Below are 9 crystals of space group I4_1/amd that contain oxygen with their Young's modulus, longitudinal speed of sound, electronic permittivity and bulk modulus. The values were calculated with PBEsol, using the unnamed code.

```
crystal,Young's modulus (GPa),longitudinal speed of sound (km/s),electronic relative permittivity,bulk modulus (GPa)
SnO2,135.53,6.01,4.2,152.3
ThGeO4,147.81,5.78,4.0,166.2
ThSiO4,161.11,6.17,3.8,175.8
ZrO2,106.06,6.97,4.5,183.4
TiO2,157.78,8.29,6.7,191.7
ZrGeO4,222.68,7.69,4.5,205.1
PaYO4,234.40,6.24,5.5,209.5
HfGeO4,235.80,6.65,4.4,212.7
TaBO4,416.18,7.98,5.2,291.0
```

In most cases, the crystal with the higher electronic permittivity also has the higher longitudinal speed of sound. PaYO4 and ZrGeO4 go against this. The electronic permittivity of PaYO4 is higher (5.5 against 4.5), but its longitudinal speed of sound is lower (6.24 km/s against 7.69 km/s). TiO2 has the highest electronic permittivity in the table (6.7). The lowest electronic permittivity belongs to ThSiO4 (3.8).